The table lists mean nearest-neighbour distance, density and lattice parameter c for 10 crystals of space group P6_222, calculated with CHGNet 0.3.0 in the chgnet package.

```
crystal	mean nearest-neighbour distance (Å)	density (g/cm³)	c (Å)
TiO2	1.82	2.2	6.34
SiO2	1.62	2.4	5.57
ZnF2	1.91	2.6	6.48
GeO2	1.75	3.4	5.88
SnO2	1.96	3.6	6.97
CrSi2	2.46	5.0	6.31
TaSi2	2.58	8.9	6.59
WSi2	2.56	9.8	6.57
TaGe2	2.68	11.0	6.79
NbPb2	3.08	11.7	7.94
```

There is a tendency for the density to be higher in crystals whose mean nearest-neighbour distance is larger. The tendency does not hold for TiO2 and SiO2. The mean nearest-neighbour distance of TiO2 is larger, at 1.82 Å against 1.62 Å, but its density is lower: 2.2 g/cm³ against 2.4 g/cm³. No crystal here exceeds the density of NbPb2, which is 11.7 g/cm³, and none falls below that of TiO2, which is 2.2 g/cm³.